Density and mean nearest-neighbour distance of crystals of three elements

The table below lists the density and mean nearest-neighbour distance of 12 crystals of three elements. All values were calculated with SevenNet-0 in SevenNet 0.13.0.

| crystal | density (g/cm³) | mean nearest-neighbour distance (Å) |
|---|---|---|
| Nb2CdSe6 (P4_2/mnm) | 5.4 | 2.5743 |
| YIr2Si2 (I4/mmm) | 10.6 | 2.5581 |
| Si3Ge4Sn3 (R3m) | 4.7 | 2.5305 |
| GaInP2 (R3m) | 4.3 | 2.4399 |
| In3As2N (Imm2) | 5.7 | 2.3754 |
| La3YO6 (R-3) | 5.6 | 2.3278 |
| Mg3PN (Pm-3m) | 2.7 | 2.2556 |
| Y7InO12 (Pm) | 5.5 | 2.2473 |
| V2GeC (P6_3/mmc) | 6.5 | 2.1914 |
| MnIn2O4 (spinel) | 6.0 | 2.1536 |
| SrTiO3 (P4mm) | 4.9 | 2.0777 |
| ZrHfO4 (Pnc2) | 7.3 | 2.0571 |

No clear relation between mean nearest-neighbour distance and density could be seen in this table. For Nb2CdSe6 and YIr2Si2, the mean nearest-neighbour distance was nearly equal, 2.5743 Å against 2.5581 Å, yet the density differed clearly, 5.4 g/cm³ against 10.6 g/cm³.